Change in volume per atom and density of states near the Fermi level calculated for point defects in crystals that contain silicon

The table gives the change in volume per atom and density of states near the Fermi level calculated for 19 point defects in crystals that contain silicon. The calculations were performed with VASP at the r2SCAN level.

| crystal | crystal structure | defect | change in volume (%) | DOS within 0.4 eV of the Fermi level (states/eV per atom) |
|---|---|---|---|---|
| MoSi | P2_13 | 6.25% Bi | 2.7 | 0.60 |
| Hf3Si2 | P4/mbm | 8.33% Nb | -1.2 | 0.58 |
| Mo3Si | Pm-3n | Ga-doped, cell of 32 atoms | 0.4 | 0.46 |
| CoNiPt2Si2 | R3m | 25% Zn | 2.2 | 0.45 |
| CrCo2Si | Heusler | Mn-doped, cell of 32 atoms | 0.0 | 0.42 |
| CoSi2 | fluorite | 6.25% Cd | 3.4 | 0.41 |
| NiSi | P2_13 | 25% Sn | 12.6 | 0.40 |
| Ni4Si3Ge | R3 | 25% Fe | -2.4 | 0.35 |
| Ti4Si7Ge | C2 | 25% Hf | 3.8 | 0.33 |
| TiTaSi4 | F222 | 16.7% Sc | 1.0 | 0.26 |
| Ta2WSi6 | C222 | 4.17% Sn | 1.9 | 0.26 |
| Co2NiSi6 | P-3m1 | 16.7% As | 4.4 | 0.25 |
| HfSi2 | Cmcm | Al-doped, cell of 30 atoms | 0.4 | 0.20 |
| ZrCuSiAs | P4/nmm | Sn-doped, cell of 32 atoms | 1.3 | 0.20 |
| Li2Si | R-3m | As-doped, cell of 24 atoms | -0.5 | 0.20 |
| W4Si5Ge3 | Amm2 | Bi-doped, cell of 36 atoms | 2.9 | 0.16 |
| Si7Sn | P3m1 | P-doped, cell of 32 atoms | -0.5 | 0.14 |
| Si4Ge2SnC3 | P3m1 | 25% Ga | 2.7 | 0.13 |
| Si4GeC3 | P-43m | 8.33% N | -0.7 | 0.05 |

For the crystals in the table, the density of states near the Fermi level gives no clear indication of the change in volume per atom.